The table below lists the change in volume per atom and substitution energy of 17 tantalum-doped crystals, calculated with PBEsol in the unnamed code.

| crystal | crystal structure | defect | change in volume (%) | substitution energy (eV) |
|---|---|---|---|---|
| VIr | P4/mmm | Ta-doped, cell of 32 atoms | 1.125 | −0.183 |
| Zr2Ti3 | Cm | Ta-doped, cell of 30 atoms | 0.120 | 0.235 |
| Ti2Rh | I4/mmm | Ta-doped, cell of 27 atoms | 0.562 | 0.431 |
| NiSi2 | fluorite | Ta-doped, cell of 24 atoms | 4.362 | 3.013 |
| W2B | I4/mcm | Ta-doped, cell of 24 atoms | 0.579 | −0.524 |
| Hf4Co7Ge6 | Im-3m | Ta-doped, cell of 34 atoms | −0.567 | 1.287 |
| BaHfN2 | P4/nmm | Ta-doped, cell of 32 atoms | −0.805 | 1.209 |
| TiAl2W3C2 | P3m1 | Ta-doped, cell of 32 atoms | 0.439 | −1.089 |
| KNbO3 | Amm2 | Ta-doped, cell of 40 atoms | −0.244 | −0.656 |
| TiIr3 | Cu3Au type | Ta-doped, cell of 32 atoms | 0.526 | 0.088 |
| SnO2 | P4_2/mnm | Ta-doped, cell of 24 atoms | 1.050 | −2.987 |
| Nb4WMo3 | P4/mmm | Ta-doped, cell of 32 atoms | 0.426 | 0.249 |
| Zr2Ti3N5 | R-3m | Ta-doped, cell of 40 atoms | −0.682 | 1.381 |
| ZnTe | wurtzite | Ta-doped, cell of 36 atoms | 1.406 | 3.662 |
| WMo3C4 | Imm2 | Ta-doped, cell of 32 atoms | 0.559 | −0.122 |
| Ca2Sn3O8 | C2/m | Ta-doped, cell of 26 atoms | 0.710 | −2.522 |
| Sr2Ti3O8 | C2/m | Ta-doped, cell of 26 atoms | 1.702 | 1.095 |

The substitution energy and the change in volume per atom vary largely independently of each other across the table. All defects here are neutral. Their energies refer to atoms exchanged with the pure elements.